We calculated mean nearest-neighbour distance and formation energy for 13 crystals of space group P1. The method was PBE. The program was the unnamed code. The results are listed below. These calculations do not show whether each crystal can be made. Some of them exist only on paper.

```
crystal        mean nearest-neighbour distance (Å)  formation energy (eV/atom)
Sc2Nb2AgAu                                    2.85                     −0.1131
Al3In3Sb2AsP3                                 2.52                     −0.2796
Al7Sb3As3P                                    2.50                     −0.3497
AlIn5SbAs3PN                                  2.39                     −0.1333
AlIn5SbAs3N2                                  2.32                     −0.0409
Ta5NbC2N                                      2.18                     −0.7224
HfW3O8                                        2.04                     −1.9850
Y2TaNbO8                                      2.03                     −3.1244
Mg2Zn2Si4P5N3                                 2.01                     −0.4868
Li2TiCoO4                                     1.99                     −2.0852
Ti2TaVO8                                      1.92                     −2.7960
Li2CuWMoO8                                    1.87                     −1.8903
YScSiGeO7                                     1.78                     −2.8676
```

The mean nearest-neighbour distance ranges from 1.78 Å for YScSiGeO7 to 2.85 Å for Sc2Nb2AgAu. Where the formation energy is higher, the mean nearest-neighbour distance is usually larger too. Li2CuWMoO8 and Y2TaNbO8 are one exception to this. The formation energy of Li2CuWMoO8 is higher (−1.8903 eV/atom against −3.1244 eV/atom). Its mean nearest-neighbour distance is smaller (1.87 Å against 2.03 Å).